**Band gaps for a set of crystals that contain zinc**

The table lists 14 crystals that contain zinc together with their band gaps, calculated with LDA (VWN) in FLEUR MaX-R8.1. Structural relaxation preceded the calculations and was carried out with LDA. Unlike the other columns, the mean atomic mass is obtained from the formula and not from calculation. The band gaps obtained with LDA (VWN) are, as a rule, underestimated relative to measurement.

| crystal | band gap (eV) | mean atomic mass (u) |
|---|---|---|
| Mg3ZnO4 (P3m1) | 2.2 | 25 |
| MgZnO2 (P4/mmm) | 1.8 | 30 |
| MgZn2O3 (Imm2) | 1.5 | 34 |
| MgZn2O3 (P3m1) | 1.3 | 34 |
| Zn6WO8 (Fm-3m) | 0.0 | 47 |
| Mg3ZnSe4 (P3m1) | 1.8 | 57 |
| MgZn2Se3 (Imm2) | 1.6 | 65 |
| MgZn2Se3 (P3m1) | 1.4 | 65 |
| ZnCd3S4 (P3m1) | 1.1 | 66 |
| Zn3SiTe (Pmmm) | 0.0 | 70 |
| ZnSe (zinc blende) | 1.3 | 72 |
| Li6Zn2Ir6GeSn (Fmm2) | 0.0 | 95 |
| Li6Zn2Pt6GeSn (Fmm2) | 0.0 | 96 |
| ZnCdTeSe (Pmm2) | 0.5 | 96 |

The 7 crystals that contain magnesium have a mean band gap of 1.7 eV. For the remaining crystals the mean is 0.4 eV. The mean atomic mass and the band gap tend to move in opposite directions across the table. A counterexample is provided by ZnSe and Zn6WO8. The mean atomic mass is 72 u for ZnSe and 47 u for Zn6WO8, so that of ZnSe is higher. The band gap is 1.3 eV for ZnSe and 0.0 eV for Zn6WO8, so that of ZnSe is larger.